### The band gaps of crystals of space group P-4m2 that contain oxygen from calculation

Here we turn to 16 crystals of space group P-4m2 that contain oxygen. Their band gaps, as listed in the table, come from calculations with PBE performed in FLEUR MaX-R8.1. Relaxation of the crystal structures had been carried out with PBEsol before the present calculations. Unlike the other columns, the mean atomic mass requires no calculation, since it is fixed by the formula. Band gaps calculated with PBE are usually smaller than measured ones.

| crystal | mean atomic mass (u) | band gap (eV) |
|---|---|---|
| ScTaO4 | 48 | 2.6 |
| ZrGeO4 | 38 | 1.1 |
| LaTaO4 | 64 | 2.1 |
| Hf3WO8 | 71 | 0.0 |
| NbAlO4 | 31 | 2.3 |
| ZnCuO2 | 40 | 0.0 |
| LaNbO4 | 49 | 1.4 |
| YNbO4 | 41 | 1.7 |
| ZrHf3O8 | 63 | 4.4 |
| TaAlO4 | 45 | 3.1 |
| CaCdO2 | 46 | 1.4 |
| HfGeO4 | 53 | 1.2 |
| LuNbO4 | 55 | 1.4 |
| ZrTiO4 | 34 | 2.4 |
| ScNbO4 | 34 | 1.9 |
| Zn2SeO | 56 | 0.0 |

No clear relation between band gap and mean atomic mass emerges from this table. A clear trend appears in ScNbO4 1.9 eV, YNbO4 1.7 eV, LaNbO4 1.4 eV: with each step down the group, the band gap decreases.